### Point defects in crystals that contain yttrium, computed distance to the site's neighbours, gap between filled and empty levels and maximum atomic spin moment

8 point defects in crystals that contain yttrium are listed below with their distance to the site's neighbours, gap between filled and empty levels and maximum atomic spin moment. All values were calculated with HSE06 in the unnamed plane-wave code.

| crystal | crystal structure | defect | mean distance to neighbours (Å) | gap between filled and empty levels (eV) | max. spin moment of an atom (μB) |
|---|---|---|---|---|---|
| Y2O3 | C2/m | Sn-doped, cell of 30 atoms | 2.4566 | 1.214 | 0.173 |
| Y3TaO7 | Cmcm | Hf-doped, cell of 44 atoms | 2.3064 | 1.547 | 0.387 |
| YAlO3 | Pnma | 4.17% P | 2.2153 | 1.865 | 0.388 |
| YVO4 | I4_1/a | P-doped, cell of 24 atoms | 2.1662 | 1.570 | 0.375 |
| YGaO3 | Pnma | Zn-doped, cell of 40 atoms | 2.0366 | 0.757 | 0.205 |
| YTaO4 | C2/c | 25% Mo | 1.8644 | 2.046 | 0.551 |
| Y2C3N6 | C2/m | Se-doped, cell of 33 atoms | 1.8010 | 1.810 | 0.122 |
| Y2Si2O7 | P2_1/m | Fe-doped, cell of 44 atoms | 1.7636 | 2.628 | 3.096 |

Where the gap between filled and empty levels is larger, the maximum atomic spin moment is usually larger too. Se-doped Y2C3N6 has a larger gap between filled and empty levels than Hf-doped Y3TaO7 (1.810 eV against 1.547 eV). Its maximum atomic spin moment is nevertheless smaller: 0.122 μB against 0.387 μB. Range of the gap between filled and empty levels: from 0.757 eV for Zn-doped YGaO3 to 2.628 eV for Fe-doped Y2Si2O7.